# Calculated mean nearest-neighbour distance and maximum atomic spin moment of crystals that contain nitrogen

Here we collect 6 crystals that contain nitrogen. For each one the table gives the mean nearest-neighbour distance and maximum atomic spin moment, calculated with r2SCAN+rVV10 using VASP.

\begin{tabular}{lrrr}
\hline
crystal & structure & mean nearest-neighbour distance (Å) & max. spin moment of an atom (μB) \\
\hline
CoC2S2N2 & C2/m & 1.400 & 0.906 \\
NiH12N6O4 & C2/m & 1.128 & 1.571 \\
ZrCrN2 & P-6m2 & 2.183 & 2.842 \\
CrN & rock salt & 2.091 & 2.856 \\
Fe8CN & Fm-3m & 2.056 & 3.098 \\
HoN & rock salt & 2.421 & 3.904 \\
\hline
\end{tabular}

The maximum atomic spin moment ranges from 0.906 μB for CoC2S2N2 up to 3.904 μB for HoN. Crystals with a larger maximum atomic spin moment tend to have a larger mean nearest-neighbour distance as well, though not in every case. Compare Fe8CN with ZrCrN2: Fe8CN has a larger maximum atomic spin moment (3.098 μB versus 2.842 μB), and still its mean nearest-neighbour distance of 2.056 Å is smaller than the 2.183 Å of ZrCrN2.